Values of electronic permittivity, static permittivity, shear modulus and effective hole mass in crystals that contain selenium

Below you will find 7 crystals that contain selenium, each with its electronic permittivity, static permittivity, shear modulus and effective hole mass as calculated in VASP 6.6.1 with LDA.

```
crystal    structure  electronic relative permittivity  static relative permittivity  shear modulus (GPa)  hole mass (mₑ)
Li3PSe2S2       Fmm2                               5.1                             8                 10.7             0.9
Mg4TeSe2S       Amm2                               4.9                             7                 15.2             0.4
Mg3ZnSe4        P3m1                               5.4                             8                 17.7             0.4
MgZn2Se3        Imm2                               6.4                             9                 23.6             0.3
MgZn2Se3        P3m1                               6.5                             9                 23.7             0.3
SrSe       rock salt                               5.6                            11                 31.4             0.4
Be3CdSe3S        R3m                               6.4                             9                 37.7             0.5
```

The shear modulus is highest for Be3CdSe3S (37.7 GPa) and lowest for Li3PSe2S2 (10.7 GPa). The shear modulus and the static permittivity mostly move together in this table, with a higher shear modulus usually meaning a higher static permittivity. The tendency does not hold for Mg4TeSe2S and Li3PSe2S2. Although Mg4TeSe2S has a higher shear modulus (15.2 GPa against 10.7 GPa), its static permittivity (7) is lower than that of Li3PSe2S2 (8).